This table collects calculated minimum direct gap, electronic permittivity and Young's modulus for 7 crystals that contain iodine. The calculations used PBEsol and were carried out in VASP 6.6.1.

```
crystal    structure  minimum direct gap (eV)  electronic relative permittivity  Young's modulus (GPa)
Sr2BIN2         R-3m                     2.96                             4.036                   43.6
Cs3RbI4        Im-3m                     3.50                             3.459                   19.7
K3I2Br        P4/mmm                     3.47                             3.274                   18.1
CsAg2I3         Cmcm                     2.22                             4.316                   13.9
LiI      zinc blende                     4.32                             3.290                   12.7
Cs2RbI3       I4/mmm                     3.82                             2.869                   12.1
Na3LiI4        P-43m                     3.79                             2.798                    4.9
```

In general, a higher Young's modulus goes with a higher electronic permittivity in this table. Compare Cs3RbI4 and CsAg2I3: the Young's modulus is 19.7 GPa for Cs3RbI4 and 13.9 GPa for CsAg2I3, so Cs3RbI4 has the higher Young's modulus. Its electronic permittivity is nevertheless lower, at 3.459 against 4.316.